For 16 crystals that contain silicon, the transverse speed of sound, elastic constant C44 and mean nearest-neighbour distance were calculated with GFN1-xTB using tblite. The values are given below. Unlike the other columns, the mean atomic mass is taken from the formula rather than from the calculations.

| crystal | structure | transverse speed of sound (km/s) | mean atomic mass (u) | C44 (GPa) | mean nearest-neighbour distance (Å) |
|---|---|---|---|---|---|
| CoSi | P2_13 | 3.4 | 44 | 64.88 | 2.380 |
| HfSi5N8 | I-4 | 3.8 | 31 | 80.96 | 1.776 |
| Si2Ge2Sn | R3m | 2.5 | 64 | 23.96 | 2.494 |
| Si9GeSn6 | R3m | 1.7 | 65 | 15.28 | 2.483 |
| Si3Ge5 | P-43m | 3.1 | 56 | 45.97 | 2.473 |
| Si4GePbN8 | F-43m | 4.8 | 36 | 151.72 | 1.942 |
| Si7GeSn2 | R3m | 2.9 | 51 | 25.05 | 2.438 |
| Si3SnC4 | P-43m | 5.1 | 31 | 149.45 | 1.945 |
| HfSi5N8 | R-3m | 5.3 | 31 | 143.46 | 1.859 |
| Si4SnC5 | I-4 | 5.4 | 29 | 157.30 | 1.930 |
| Si5SnC6 | P3m1 | 5.6 | 28 | 96.85 | 1.934 |
| SiSn4 | R-3m | 1.1 | 101 | 9.91 | 2.686 |
| NbSi3Ge3C | R3m | 1.8 | 51 | 26.27 | 2.151 |
| Si2Ge5Sn3 | R3m | 2.2 | 78 | 22.42 | 2.518 |
| Si2GeSn | P31m | 2.8 | 62 | 24.91 | 2.459 |
| Si9Sn2C | P3 | 3.6 | 42 | 34.58 | 2.252 |

- The lowest transverse speed of sound is obtained for SiSn4 (1.1 km/s) and the highest transverse speed of sound for Si5SnC6 (5.6 km/s).
- A higher mean atomic mass mostly goes together with a lower transverse speed of sound in this table.
- An exception is found for Si2GeSn and NbSi3Ge3C: Si2GeSn has the higher mean atomic mass of the two (62 u against 51 u), yet its transverse speed of sound is higher (2.8 km/s against 1.8 km/s).
- When only the 3 crystals that contain nitrogen are considered, the mean transverse speed of sound is 4.6 km/s. The rest average 3.2 km/s.